In the table, 9 crystals of space group Imm2 that contain tellurium are given with their lattice parameter a, band gap and formation energy, which were obtained from LDA calculations in SIESTA 5.4.2.

| crystal | a (Å) | band gap (eV) | formation energy (eV/atom) |
|---|---|---|---|
| Au2GeTe3 | 4.524 | 0.0 | 0.179 |
| Mg2PbTe2Se | 4.471 | 1.3 | -0.660 |
| ZnHg2Te2Se | 4.387 | 0.0 | -0.172 |
| Hg5TeSe2S2 | 4.300 | 0.0 | -0.199 |
| Li2GeTe3 | 4.271 | 0.0 | -0.449 |
| Zn2PbTe2Se | 4.267 | 0.8 | -0.208 |
| Zn3Te2Se | 4.195 | 1.1 | -0.322 |
| Nb3WTe8 | 3.598 | 0.0 | -0.314 |
| Re3WTe8 | 3.421 | 0.0 | 0.229 |

For Au2GeTe3, a lattice parameter a of 4.524 Å is calculated, which is the largest in the table. The smallest lattice parameter a is that of Re3WTe8, 3.421 Å. Between band gap and lattice parameter a, no clear connection can be made out for these crystals. The 5 crystals that contain selenium have a mean lattice parameter a of 4.324 Å, the others one of 3.954 Å.